## Density and mean nearest-neighbour distance in a set of crystals of space group I4/mmm

For 14 crystals of space group I4/mmm, the table gives the density and mean nearest-neighbour distance. These values come from calculations with PW91, carried out in VASP. Unlike the other columns, the mean atomic mass needs no calculation beyond the chemical formula.

| crystal | density (g/cm³) | mean nearest-neighbour distance (Å) | mean atomic mass (u) |
|---|---|---|---|
| YC2 | 4.48 | 1.68 | 38 |
| TiBe12 | 2.32 | 2.16 | 12 |
| ZrBe12 | 2.81 | 2.18 | 15 |
| Zr3Ti2N5 | 6.47 | 2.20 | 44 |
| Fe | 8.71 | 2.42 | 56 |
| TiAl8Co4 | 4.68 | 2.50 | 38 |
| Co2Ir | 14.04 | 2.52 | 103 |
| ZrAl8Co4 | 5.00 | 2.53 | 42 |
| CsMn2P2 | 4.70 | 2.55 | 61 |
| LaRu2Si2 | 7.32 | 2.57 | 79 |
| LaRu2Ge2 | 8.45 | 2.64 | 97 |
| Si2Sn | 4.84 | 2.67 | 58 |
| Ga3W | 10.45 | 2.72 | 98 |
| TiTaMo10 | 10.26 | 2.74 | 99 |

No crystal in the table exceeds TiTaMo10 in mean nearest-neighbour distance, which reaches 2.74 Å there, and none falls below YC2, at 1.68 Å. If we compare the mean nearest-neighbour distance with the mean atomic mass, we find that the two rise together for the most part. Si2Sn does not fit this tendency: its mean nearest-neighbour distance is larger than that of Co2Ir (2.67 Å against 2.52 Å), yet its mean atomic mass is lower (58 u against 103 u).